## Table of bulk modulus, longitudinal speed of sound and transverse speed of sound for crystals of space group Imm2

Below are the bulk modulus, longitudinal speed of sound and transverse speed of sound of 9 crystals of space group Imm2, all calculated with PBEsol using the unnamed code.

```
crystal	bulk modulus (GPa)	longitudinal speed of sound (km/s)	transverse speed of sound (km/s)
GaIn2Sb3	45.29	3.7	2.024
Mg4CdSe4S	50.05	4.4	2.077
Zn3TeSeS	62.89	4.4	2.319
MgZn4S5	73.87	5.5	2.827
Li3Co4Ni2Ge3	167.26	6.2	3.576
AlGa2N3	192.64	8.1	4.585
Sc3GaInN5	205.12	7.9	4.483
W4Si7Ge	226.94	6.9	4.351
TiTaVC3	308.48	8.2	4.975
```

Where the bulk modulus is higher, the transverse speed of sound is mostly higher too. Against this trend, W4Si7Ge has a transverse speed of sound of 4.351 km/s, which is lower than the 4.585 km/s of AlGa2N3, although its bulk modulus of 226.94 GPa is higher than the 192.64 GPa of AlGa2N3. Of the crystals in the table, TiTaVC3 has the highest bulk modulus, at 308.48 GPa, and GaIn2Sb3 has the lowest bulk modulus, at 45.29 GPa.